Films with (11-20) faces compared by mean nearest-neighbour distance and surface energy

The table lists the mean nearest-neighbour distance and surface energy of 8 films with (11-20) faces, calculated with PET-MAD-S 1.6 in UPET.

```
crystal,crystal structure,film,mean nearest-neighbour distance (Å),surface energy (J/m²)
YB2(11-20),P6/mmm,9.8 Å,2.07,2.176
Al2CS(11-20),R-3m,8.0 Å,2.10,1.755
TaN(11-20),WC type,8.9 Å,2.14,3.317
Al3CuAg(11-20),P3m1,4.2 Å,2.56,0.982
Pb4SeS3(11-20),R-3m,6.3 Å,2.73,0.616
MgTe(11-20),wurtzite,6.8 Å,2.74,0.371
SnPbTeSe(11-20),R3m,6.7 Å,2.80,0.445
CdAg(11-20),WC type,10.5 Å,2.86,0.839
```

As the surface energy rises, the mean nearest-neighbour distance mostly drops, though not in every case. Despite a surface energy of 0.839 J/m², higher than the 0.371 J/m² of MgTe(11-20), CdAg(11-20) has a mean nearest-neighbour distance of 2.86 Å, which is larger than the 2.74 Å of MgTe(11-20).